Results on surface energy and mean nearest-neighbour distance for films that contain indium

Below are the surface energy and mean nearest-neighbour distance of 12 films that contain indium. All values come from MACE-MPA-0+D3(BJ) calculations run in MACE.

| crystal | crystal structure | film | surface energy (J/m²) | mean nearest-neighbour distance (Å) |
|---|---|---|---|---|
| InN(10-10) | wurtzite | 15.3 Å | 1.57 | 2.144 |
| In2O3(0001) | R-3c | 12.1 Å | 1.47 | 2.103 |
| ScInO3(10-10) | P6_3/mmc | 9.0 Å | 1.36 | 2.075 |
| AlInO3(10-10) | P6_3/mmc | 8.5 Å | 1.22 | 1.914 |
| Al2In2PN3(010) | Cm | 3.5 Å | 1.20 | 1.932 |
| Al2InAsP2(100) | Imm2 | 8.0 Å | 0.88 | 2.382 |
| Ba3In2O6(101) | I4/mmm | 12.4 Å | 0.87 | 2.266 |
| Ga4InAs2P3(11-20) | R3m | 6.0 Å | 0.82 | 2.380 |
| GaIn2P3(11-20) | P3m1 | 10.1 Å | 0.78 | 2.436 |
| In5As3P2(11-20) | R3m | 8.5 Å | 0.68 | 2.580 |
| In5SbAs2P2(100) | I-4m2 | 8.6 Å | 0.65 | 2.595 |
| In2AsP(11-20) | R3m | 4.3 Å | 0.63 | 2.536 |

As a rule, a higher surface energy goes along with a smaller mean nearest-neighbour distance in this table. The trend does not hold for InN(10-10) and AlInO3(10-10). Although InN(10-10) has the higher surface energy (1.57 J/m² against 1.22 J/m²), its mean nearest-neighbour distance is larger: 2.144 Å against 1.914 Å.